# Results for crystals of space group P4/mmm that contain aluminium: elastic constant C11 and density

For 13 crystals of space group P4/mmm that contain aluminium, the table gives the elastic constant C11 and density as calculated with PBEsol. The calculations were run in the unnamed code.

```
crystal   C11 (GPa)  density (g/cm³)
ScAlN2          488              4.2
AlRu3Mo2        443             10.3
Al2PtRu         368             10.7
TiAlPt2         301             13.3
Al2PtMo         281              9.9
TaVAl6          250              5.4
Al5RuW2         240              8.5
Al5RhMo2        222              6.1
TiAl2Rh         218              5.8
Al2PtRh         216             10.6
HfZn2Al         200              8.8
Ti2NbAl5        194              4.3
TiAl5WMo        191              6.3
```

At 13.3 g/cm³, the density of TiAlPt2 is the highest in this set, while ScAlN2 has the lowest density, 4.2 g/cm³. There is no clear connection here between the elastic constant C11 and the density.